For 6 films with (001) faces that contain arsenic, I calculated the minimum direct gap and surface energy with PBE in VASP, and the results are in the table below.

| crystal | crystal structure | film | minimum direct gap (eV) | surface energy (J/m²) |
|---|---|---|---|---|
| Hg2As3I(001) | C2/c | 4.2 Å | 1.4 | 0.18 |
| Na3AsS4(001) | P-42_1c | 14.4 Å | 1.7 | 0.25 |
| NaMgAs(001) | P4/nmm | 21.6 Å | 1.0 | 0.26 |
| Zn2As3I(001) | C2/c | 3.9 Å | 1.4 | 0.27 |
| CdAs(001) | Pbca | 4.1 Å | 1.2 | 0.34 |
| LaAsO3(001) | P2_1/m | 18.2 Å | 2.7 | 0.44 |

In terms of surface energy, the range runs from 0.18 J/m² for Hg2As3I(001) up to 0.44 J/m² for LaAsO3(001). The surface energy and the minimum direct gap don't seem to be related in any clear way here.